# Crystals that contain tungsten: volume per atom and density

Calculated values (PBE, VASP) of the volume per atom and density are tabulated for 12 crystals that contain tungsten. Mean atomic masses are taken from the formulas, not from the calculations.

| crystal | structure | mean atomic mass (u) | volume per atom (Å³) | density (g/cm³) |
|---|---|---|---|---|
| Ti3W2 | R-3m | 102.26 | 16.33 | 10.4 |
| W3Mo | I4/mmm | 161.87 | 16.42 | 16.4 |
| YW3 | Cu3Au type | 160.11 | 18.71 | 14.2 |
| WO3 | ReO3 type | 57.96 | 14.09 | 6.8 |
| TbW | rock salt | 171.38 | 24.59 | 11.6 |
| Y3W | Cu3Au type | 112.64 | 25.81 | 7.2 |
| GaW | rock salt | 126.78 | 16.93 | 12.4 |
| ZrWSe3 | R-3m | 102.40 | 23.59 | 7.2 |
| TaW2Ge3 | P6_3/mcm | 127.75 | 16.34 | 13.0 |
| W6Sn | R-3 | 174.54 | 16.77 | 17.3 |
| TiWN2 | P-3m1 | 64.93 | 9.97 | 10.8 |
| In2W | I4/mmm | 137.83 | 20.11 | 11.4 |

The density and the mean atomic mass tend to increase together. Against the tendency, the mean atomic mass of TiWN2 is lower than that of Y3W (64.93 u against 112.64 u), although TiWN2 has the higher density (10.8 g/cm³ against 7.2 g/cm³). Y3W is less dense than TiWN2 even though its atoms are heavier. The reason is the larger volume per atom of Y3W, 25.81 Å³, compared with 9.97 Å³ for TiWN2. Density is mean atomic mass over volume per atom.